Ionisation energy and band gap for a set of films with (010) faces

For 11 films with (010) faces, the table gives the ionisation energy and band gap as obtained from LDA calculations carried out with VASP 6.6.1. The atomic positions and cell shapes had already been relaxed with PBE before the present calculations.

```json
[
  {"crystal": "TiO2(010)", "crystal structure": "Pnma", "film": "7.5 Å", "ionisation energy (eV)": 8.0, "band gap (eV)": 3.1},
  {"crystal": "KYC4(010)", "crystal structure": "C2/m", "film": "7.7 Å", "ionisation energy (eV)": 6.0, "band gap (eV)": 2.5},
  {"crystal": "BiSeI(010)", "crystal structure": "Pnma", "film": "8.4 Å", "ionisation energy (eV)": 6.0, "band gap (eV)": 1.8},
  {"crystal": "Ge2N2O(010)", "crystal structure": "Cmc2_1", "film": "11.7 Å", "ionisation energy (eV)": 6.9, "band gap (eV)": 1.7},
  {"crystal": "Cd4SeS3(010)", "crystal structure": "Cm", "film": "8.5 Å", "ionisation energy (eV)": 6.2, "band gap (eV)": 1.6},
  {"crystal": "SiO2(010)", "crystal structure": "Cc", "film": "13.2 Å", "ionisation energy (eV)": 6.9, "band gap (eV)": 1.5},
  {"crystal": "ScInS3(010)", "crystal structure": "Cm", "film": "5.7 Å", "ionisation energy (eV)": 6.1, "band gap (eV)": 1.2},
  {"crystal": "Si4GeSn(010)", "crystal structure": "Imm2", "film": "6.1 Å, H-capped", "ionisation energy (eV)": 4.7, "band gap (eV)": 1.0},
  {"crystal": "Ge2TeS(010)", "crystal structure": "Cm", "film": "4.0 Å", "ionisation energy (eV)": 5.2, "band gap (eV)": 1.0},
  {"crystal": "Ge2SnTe3(010)", "crystal structure": "Cm", "film": "6.5 Å", "ionisation energy (eV)": 5.1, "band gap (eV)": 0.5},
  {"crystal": "Cu2GeS3(010)", "crystal structure": "Cc", "film": "11.3 Å", "ionisation energy (eV)": 5.3, "band gap (eV)": 0.3}
]
```

- Of the crystals listed, TiO2(010) has the highest ionisation energy, 8.0 eV, and Si4GeSn(010) the lowest, 4.7 eV.
- The ionisation energy and the band gap go roughly hand in hand: a higher ionisation energy usually comes with a larger band gap.
- SiO2(010) and KYC4(010) show that the rule can fail. The ionisation energy is higher for SiO2(010) (6.9 eV) than for KYC4(010) (6.0 eV), whereas the band gap is smaller for SiO2(010) (1.5 eV) than for KYC4(010) (2.5 eV).
- With 6.0 eV and 6.1 eV, KYC4(010) and ScInS3(010) are close in ionisation energy, yet their band gap is 2.5 eV and 1.2 eV respectively.
- Among the entries, 3 crystals contain oxygen. Their ionisation energy averages 7.3 eV, while the others average 5.6 eV.